This memo covers 18 crystals of space group F-43m that contain molybdenum. Their elastic constant C44 and bulk modulus come from PET-OMat-S calculations run in UPET and are given in the table that follows.

```
crystal   C44 (GPa)  bulk modulus (GPa)
MoTeS          25.2                63.7
InMo4Se8       35.6                68.7
AlMo4Se8       45.3                74.9
TiCu4Mo        49.0               153.1
TiTaAlMo       66.5               165.0
ErNbMo4        56.6               181.3
LuNbMo4        55.0               185.9
TiCoNiMo       85.5               188.8
TiAlWMo        94.9               189.6
ZrTiIrMo       62.9               190.5
TiCo4Mo       121.8               196.1
ScTaMo4        64.9               196.5
TiNiWMo        86.9               196.7
TiNi4Mo       102.3               196.8
AlCo4Mo       102.7               207.4
Co4WMo        126.2               214.4
TiTaIrMo       92.9               225.2
TiIrWMo        99.4               244.2
```

Of the crystals listed, TiIrWMo has the highest bulk modulus (244.2 GPa) and MoTeS has the lowest bulk modulus (63.7 GPa). Sorting by bulk modulus and by elastic constant C44 gives broadly similar orders, since crystals with a higher bulk modulus tend to have a higher elastic constant C44.

A counterexample: TiTaIrMo (bulk modulus 225.2 GPa, elastic constant C44 92.9 GPa) and TiCo4Mo (bulk modulus 196.1 GPa, elastic constant C44 121.8 GPa). The bulk modulus of TiTaIrMo is higher, yet its elastic constant C44 is lower. ScTaMo4 and TiAlWMo are a further exception. The bulk modulus is higher for ScTaMo4 (196.5 GPa) than for TiAlWMo (189.6 GPa), but the elastic constant C44 does not follow, since 64.9 GPa for ScTaMo4 is lower than 94.9 GPa for TiAlWMo. The mean bulk modulus is 220.0 GPa among the 3 crystals that contain iridium and 165.3 GPa among those that do not.